## Crystals that contain zirconium: effective electron mass and band gap

Using SIESTA at the optB88-vdW level, the effective electron mass and band gap were obtained for 11 crystals that contain zirconium. They are listed below. The geometries used here come from relaxations with PBEsol. The mean atomic mass needs no calculation beyond the formula itself.

```
crystal	structure	mean atomic mass (u)	electron mass (mₑ)	band gap (eV)
ZrSiC2	R3m	35.8	0.5	0.99
ZrSn2PbO6	Fm-3m	63.2	0.3	1.86
Ba2ZrPbO6	Fm-3m	66.9	0.4	2.22
CaZr3Pb2O9	P4mm	58.1	0.5	2.64
ZrHf2Si3N8	P1	46.0	1.1	2.66
BaSr2Zr3O9	P4/mmm	48.7	0.5	3.23
Zr2HfTiO8	I-42m	44.7	3.0	3.43
Zr2HfSnO8	I-42m	50.6	0.8	3.72
ZrHf3O8	P1	62.9	1.4	3.82
Zr2HfSiO8	I-42m	43.1	1.5	4.02
Zr3HfO8	P2	48.3	1.6	4.35
```

On the whole, the band gap is larger where the effective electron mass is larger. ZrSiC2 and Ba2ZrPbO6 go against this: ZrSiC2 has the larger effective electron mass (0.5 mₑ against 0.4 mₑ), yet its band gap is smaller (0.99 eV against 2.22 eV). Crystals that contain hafnium (6 of them) have an average band gap of 3.67 eV, and the others one of 2.19 eV.